Crystals that contain aluminium compared by net spin moment per atom and formation energy

The table lists the net spin moment per atom and formation energy of 6 crystals that contain aluminium, calculated with PBEsol in GPAW. Such calculations leave open whether every crystal here can be made. Some exist only on paper.

\begin{tabular}{lrr}
\hline
crystal & net moment per atom (μB) & formation energy (eV/atom) \\
\hline
AlCoNiRu (I-4m2) & 0.60 & -0.165 \\
MnAlGe (P4/nmm) & 0.58 & -0.227 \\
Al2FeCo4Mo (R-3m) & 0.97 & -0.265 \\
ZrHfAl2Fe2 (P-62m) & 0.01 & -0.406 \\
MnAlPt2 (Heusler) & 1.03 & -0.611 \\
La2AlFeO6 (P4/mmm) & 0.23 & -2.887 \\
\hline
\end{tabular}

Of these, AlCoNiRu has the highest formation energy (-0.165 eV/atom) and La2AlFeO6 the lowest formation energy (-2.887 eV/atom). Across this table, net spin moment per atom and formation energy vary without a clear connection.